**Survey of band gaps across crystals of space group I-42m that contain oxygen**

This table gives the band gaps of 8 crystals of space group I-42m that contain oxygen. The values are results of calculations with HSEsol in the unnamed plane-wave code. The crystal structures had been relaxed beforehand with r2SCAN. The mean atomic mass depends only on the formula. It is therefore not an outcome of the calculations.

```
crystal    band gap (eV)  mean atomic mass (u)
BaZr2PbO6            4.4                  62.3
SrZr2PbO6            4.5                  57.3
VAg3O4               1.9                  54.8
CaZr2PbO6            4.4                  52.6
SrAl2SnO6            2.4                  35.6
SrZrAl2O6            4.3                  32.9
SrTiAl2O6            2.9                  28.5
Na3VO4               5.5                  23.0
```

The band gap reaches its maximum for Na3VO4 and its minimum for VAg3O4. The two values are 5.5 eV and 1.9 eV. The table gives no sign of a clear link between the mean atomic mass and the band gap. A single element changes in the series CaZr2PbO6 4.4 eV, SrZr2PbO6 4.5 eV, BaZr2PbO6 4.4 eV, each time to the one below it. The band gap rises at some steps and falls at others. We may divide the table into two groups. The 4 crystals that contain zirconium have a mean band gap of 4.4 eV. The others have one of 3.2 eV.